## Results for films with (001) faces that contain oxygen: electron affinity, minimum direct gap and ionisation energy

We calculate the electron affinity, minimum direct gap and ionisation energy of 14 films with (001) faces that contain oxygen with PBE0@PBE, using GPAW, and collect the results in the table below. Before these calculations, we relax the crystal structures with r2SCAN.

| crystal | crystal structure | film | electron affinity (eV) | minimum direct gap (eV) | ionisation energy (eV) |
|---|---|---|---|---|---|
| SnO2(001) | P4_2/mnm | 6.4 Å | 5.5 | 3.167 | 8.645 |
| NaIO4(001) | I4_1/a | 11.7 Å | 4.9 | 5.073 | 9.939 |
| AgReO4(001) | I4_1/a | 5.8 Å | 4.3 | 4.650 | 8.845 |
| TaNO(001) | P2_1/c | 10.3 Å | 4.2 | 3.904 | 8.030 |
| SiGeO4(001) | P-42_1m | 5.6 Å | 4.1 | 5.980 | 9.789 |
| HfSnO4(001) | P2_1/c | 8.0 Å | 3.4 | 4.864 | 8.240 |
| HfO2(001) | Pbca | 10.1 Å | 2.6 | 6.247 | 8.816 |
| YNbO4(001) | P2/c | 10.5 Å | 2.5 | 6.320 | 8.758 |
| MgGeO2(001) | Pnma | 5.0 Å | 2.3 | 5.348 | 7.080 |
| ZnSi2SnO6(001) | C2/c | 5.1 Å | 2.0 | 6.005 | 7.941 |
| Al2Si2O7(001) | C2/c | 4.4 Å | 1.6 | 6.274 | 7.923 |
| Hf2N2O(001) | C2/c | 4.8 Å | 1.5 | 2.574 | 3.697 |
| LaLuO3(001) | P2_1/m | 13.3 Å | 0.8 | 4.955 | 5.671 |
| CsClO4(001) | F-43m | 4.0 Å | 0.7 | 7.858 | 8.566 |

The ionisation energy is highest for NaIO4(001), at 9.939 eV, and lowest for Hf2N2O(001), at 3.697 eV. The table shows a tendency for the ionisation energy to increase with the electron affinity. MgGeO2(001) departs from this tendency. Its electron affinity is larger than that of CsClO4(001) (2.3 eV against 0.7 eV), but its ionisation energy is lower (7.080 eV against 8.566 eV). SnO2(001) and SiGeO4(001) contradict the tendency too. The electron affinity is 5.5 eV for SnO2(001) and 4.1 eV for SiGeO4(001), so SnO2(001) has the larger electron affinity, yet the ionisation energy of SnO2(001), at 8.645 eV, is lower than the value of 9.789 eV for SiGeO4(001).